### Minimum direct gap and ionisation energy in films with (11-20) faces

Here are 6 films with (11-20) faces, each with its minimum direct gap and ionisation energy. None of these numbers is measured. They come from BLYP calculations that I ran in SIESTA 5.4.2. I used crystal structures that had already been relaxed with r2SCAN.

| crystal | crystal structure | film | minimum direct gap (eV) | ionisation energy (eV) |
|---|---|---|---|---|
| GaAlAs2(11-20) | R3m | 4.0 Å | 2.1 | 5.094 |
| Si6GeC(11-20) | R3m | 3.7 Å | 0.9 | 4.477 |
| NaYS2(11-20) | R-3m | 8.0 Å | 2.4 | 4.532 |
| AlGa2In2Sb5(11-20) | R3m | 6.8 Å | 0.6 | 4.276 |
| NaNbO3(11-20) | R3c | 5.5 Å | 3.4 | 5.396 |
| SnPb4Te3S2(11-20) | R-3m | 4.4 Å | 1.4 | 4.359 |

Crystals with a higher ionisation energy mostly turn out to have a larger minimum direct gap as well. The tendency does not hold for GaAlAs2(11-20) compared with NaYS2(11-20). Although the ionisation energy of GaAlAs2(11-20) is higher (5.094 eV against 4.532 eV), its minimum direct gap, 2.1 eV, is smaller than the 2.4 eV of NaYS2(11-20).